## Calculated values of mean nearest-neighbour distance and surface energy for films with (10-10) faces

Calculations with PET-OMat-S, carried out in UPET, gave the mean nearest-neighbour distance and surface energy of 10 films with (10-10) faces shown in the table.

| crystal | crystal structure | film | mean nearest-neighbour distance (Å) | surface energy (J/m²) |
|---|---|---|---|---|
| ZnS(10-10) | wurtzite | 13.3 Å | 2.312 | 0.4 |
| CoCu(10-10) | NiAs type | 4.3 Å | 2.376 | 1.8 |
| Fe2Ni(10-10) | P-3m1 | 10.5 Å | 2.384 | 2.2 |
| MnNi(10-10) | R-3m | 6.3 Å | 2.432 | 2.3 |
| Al3Pt2(10-10) | P-3m1 | 7.3 Å | 2.489 | 1.8 |
| CoRh(10-10) | NiAs type | 9.1 Å | 2.512 | 2.0 |
| NiPd5(10-10) | P-3m1 | 9.6 Å | 2.632 | 1.5 |
| Os(10-10) | hcp | 11.8 Å | 2.668 | 3.3 |
| PtTe(10-10) | NiAs type | 3.7 Å | 2.754 | 0.3 |
| Al(10-10) | hcp | 9.9 Å | 2.787 | 0.7 |

With 3.3 J/m², Os(10-10) showed the highest surface energy of all entries. At the other end, the surface energy of PtTe(10-10) was 0.3 J/m². The data gave no indication that the surface energy and the mean nearest-neighbour distance were related.